**Computed Young's modulus and volume per atom for crystals that contain carbon**

Calculations with PET-OMAD-S, run in UPET, provide the Young's modulus and volume per atom of the 11 crystals that contain carbon below.

```
crystal     structure  Young's modulus (GPa)  volume per atom (Å³)
GeSnPb3C3          Cm                    106                 20.46
HfTa2NbC4        P2/m                    400                 11.24
ZrHf2In3C6       P2/m                    221                 13.01
Hf2Ti2CN           P2                    237                 14.29
Ti3Si5C8          P-4                    210                 11.35
NbSiC2            R3m                    206                 12.16
Zr3VC4           Cmmm                    400                 11.66
Ge4SnPb5C2         C2                     51                 26.25
Ti3VC2N2          R3m                    407                  9.32
Ge2C            Fd-3m                    129                 14.34
V2W2BC3            Cm                    334                  9.32
```

The table shows a tendency for the volume per atom to be smaller when the Young's modulus is higher. Against the trend, the volume per atom of Hf2Ti2CN is larger than that of Ti3Si5C8, 14.29 Å³ against 11.35 Å³, although its Young's modulus is higher, 237 GPa against 210 GPa. The Young's modulus ranges from 51 GPa for Ge4SnPb5C2 to 407 GPa for Ti3VC2N2.